Calculated with HISS in the unnamed code: maximum atomic spin moment and maximum gap near the Fermi level for 8 point defects in crystals that contain nitrogen. Relaxation of the structures was done earlier, with HSE06.

```
crystal  crystal structure                                     defect  max. spin moment of an atom (μB)  max. gap near the Fermi level (eV)
MgSiN2              Pna2_1                                   3.12% Se                             0.093                                 3.1
ZnN6                    C2  N vacancy (site 8 of 8), cell of 41 atoms                             0.220                                 3.3
ZrZnN2                P3m1                 Ge-doped, cell of 36 atoms                             0.279                                 1.3
PdN2O6                   –         N vacancy, sheet, cell of 35 atoms                             0.353                                 4.0
GaN            zinc blende                 Se-doped, cell of 32 atoms                             0.501                                 1.8
Si3N4                 P31c                 Li-doped, cell of 56 atoms                             0.617                                 3.9
TaNO                  C2/m                 Ge-doped, cell of 36 atoms                             0.650                                 2.5
Si2N2O              Cmc2_1                 Mn-doped, cell of 40 atoms                             2.658                                 3.0
```

Maximum gap near the Fermi level and maximum atomic spin moment are not clearly related here. Of all entries, the N vacancy in PdN2O6 has the largest maximum gap near the Fermi level, 4.0 eV, and Ge-doped ZrZnN2 the smallest maximum gap near the Fermi level, 1.3 eV.